Computed values of work function and density of states near the Fermi level for films with (11-20) faces

I used CP2K with rev-vdW-DF2 to calculate the work function and density of states near the Fermi level of 10 films with (11-20) faces. The table collects the results. All calculations start from structures that I relaxed earlier with r2SCAN.

| crystal | crystal structure | film | work function (eV) | DOS within 0.2 eV of the Fermi level (states/eV per atom) |
|---|---|---|---|---|
| MoB2(11-20) | P6/mmm | 13.6 Å | 5.4 | 0.533 |
| Si3Ge2C(11-20) | P3m1 | 5.5 Å | 4.9 | 0.388 |
| TaWN2(11-20) | P-6m2 | 7.2 Å | 4.8 | 0.426 |
| WMoN2(11-20) | P-6m2 | 8.5 Å | 4.7 | 0.504 |
| TaNbCN(11-20) | P3m1 | 6.0 Å | 4.5 | 0.634 |
| Nb2PC(11-20) | P6_3/mmc | 6.5 Å | 4.5 | 0.584 |
| LaHg2(11-20) | P6/mmm | 5.0 Å | 3.9 | 1.337 |
| Ta2C(11-20) | CdI2 type | 7.7 Å | 3.9 | 0.616 |
| TaNbC(11-20) | P3m1 | 6.2 Å | 3.8 | 0.931 |
| Hf3N2(11-20) | R-3m | 6.4 Å | 3.4 | 0.704 |

As a rule, the work function falls as the density of states near the Fermi level rises in this table, though not in every case. I note MoB2(11-20) and TaWN2(11-20) as one departure from the rule. The density of states near the Fermi level of MoB2(11-20) (0.533 states/eV per atom) is higher than that of TaWN2(11-20) (0.426 states/eV per atom), and still its work function, 5.4 eV, is larger than 4.8 eV. The same break occurs between LaHg2(11-20) and Hf3N2(11-20), too. In my data LaHg2(11-20) has a density of states near the Fermi level of 1.337 states/eV per atom and Hf3N2(11-20) one of 0.704 states/eV per atom, so the density of states near the Fermi level of LaHg2(11-20) is higher. Even so, the work function of LaHg2(11-20) comes out at 3.9 eV, which is larger than the 3.4 eV of Hf3N2(11-20). In this table the largest work function belongs to MoB2(11-20), with 5.4 eV, and the smallest work function to Hf3N2(11-20), with 3.4 eV.